Calculated defect formation energy, density of states near the Fermi level and outward shift of the neighbours for germanium vacancies

The table lists defect formation energy, density of states near the Fermi level and outward shift of the neighbours for 8 germanium vacancies, calculated with PBEsol in GPAW.

| crystal | crystal structure | defect | defect formation energy (eV) | DOS within 0.4 eV of the Fermi level (states/eV per atom) | mean outward shift of neighbours (Å) |
|---|---|---|---|---|---|
| Ge3Pb | P-4m2 | Ge vacancy (next to 2 Ge and 2 Pb), cell of 31 atoms | 0.897 | 0.3 | -0.428 |
| Ge5Sn | P2/m | Ge vacancy (site 1 of 5), cell of 23 atoms | 1.792 | 0.2 | -0.468 |
| Si4Ge3C | R3m | Ge vacancy (site 2 of 3), cell of 31 atoms | 2.564 | 0.2 | -0.275 |
| CaBe2Ge2 | P4/nmm | Ge vacancy (5-fold site), cell of 29 atoms | 2.688 | 0.2 | 0.088 |
| Mo3Ge | Pm-3n | Ge vacancy, cell of 31 atoms | 3.179 | 0.5 | -0.051 |
| Si4Ge3Sn | P3m1 | Ge vacancy (next to 4 Ge), cell of 31 atoms | 2.218 | 0.2 | -0.214 |
| Ge7Sn | Amm2 | Ge vacancy (site 2 of 5), cell of 31 atoms | 1.611 | 0.2 | -0.456 |
| Ge3Sn | P6_3mc | Ge vacancy (next to 1 Ge and 3 Sn), cell of 31 atoms | 1.351 | 0.2 | -0.403 |

Defect formation energy tends to be higher where outward shift of the neighbours is larger. Compare the Ge vacancy in Ge3Pb and the Ge vacancy in Ge5Sn. The Ge vacancy in Ge3Pb has a larger outward shift of the neighbours (-0.428 Å vs -0.468 Å), but its defect formation energy is lower: 0.897 eV vs 1.792 eV. Defect formation energy is highest for the Ge vacancy in Mo3Ge (3.179 eV) and lowest for the Ge vacancy in Ge3Pb (0.897 eV). Neutral defects only. Energies assume exchange of atoms with the pure elements.